### Point defects in crystals that contain selenium compared by maximum gap near the Fermi level and substitution energy

The rows hold 12 point defects in crystals that contain selenium. Their maximum gap near the Fermi level and substitution energy are calculated values, obtained with PBE+D3(BJ) in CP2K.

<table>
<tr><th>crystal</th><th>crystal structure</th><th>defect</th><th>max. gap near the Fermi level (eV)</th><th>substitution energy (eV)</th></tr>
<tr><td>BiSb3Te3Se3</td><td>R3m</td><td>P-doped, cell of 30 atoms</td><td>0.212</td><td>1.15</td></tr>
<tr><td>In4TeSeS2</td><td>P3m1</td><td>Bi-doped, cell of 32 atoms</td><td>0.213</td><td>1.96</td></tr>
<tr><td>Ga2TeSe</td><td>P-6m2</td><td>Br-doped, cell of 32 atoms</td><td>0.230</td><td>-0.25</td></tr>
<tr><td>Se</td><td>P3_121</td><td>I-doped, cell of 27 atoms</td><td>0.265</td><td>0.61</td></tr>
<tr><td>In4Se3S</td><td>P3m1</td><td>Ga-doped, cell of 32 atoms</td><td>0.352</td><td>-0.10</td></tr>
<tr><td>MgHgSe2</td><td>P-4m2</td><td>S-doped, cell of 32 atoms</td><td>0.569</td><td>-0.34</td></tr>
<tr><td>Ga2In2SeS3</td><td>P3m1</td><td>Br-doped, cell of 32 atoms</td><td>0.574</td><td>0.73</td></tr>
<tr><td>Sb2TeSeS</td><td>R3m</td><td>Zn-doped, cell of 35 atoms</td><td>0.580</td><td>-0.39</td></tr>
<tr><td>Sn3SeS5</td><td>P3m1</td><td>Cl-doped, cell of 36 atoms</td><td>0.613</td><td>-0.35</td></tr>
<tr><td>SiSeS</td><td>Pban</td><td>As-doped, cell of 48 atoms</td><td>0.845</td><td>1.52</td></tr>
<tr><td>Ga4SeS3</td><td>Cm</td><td>Hg-doped, cell of 32 atoms</td><td>0.873</td><td>1.67</td></tr>
<tr><td>Zn6SeS5</td><td>P3m1</td><td>Ga-doped, cell of 36 atoms</td><td>1.188</td><td>1.55</td></tr>
</table>

Bi-doped In4TeSeS2 has the highest substitution energy in the table, 1.96 eV. Zn-doped Sb2TeSeS has the lowest substitution energy, -0.39 eV. In this table the maximum gap near the Fermi level neither rises nor falls with the substitution energy in any clear way. The energies are for neutral defects, with atoms exchanged with the pure elements.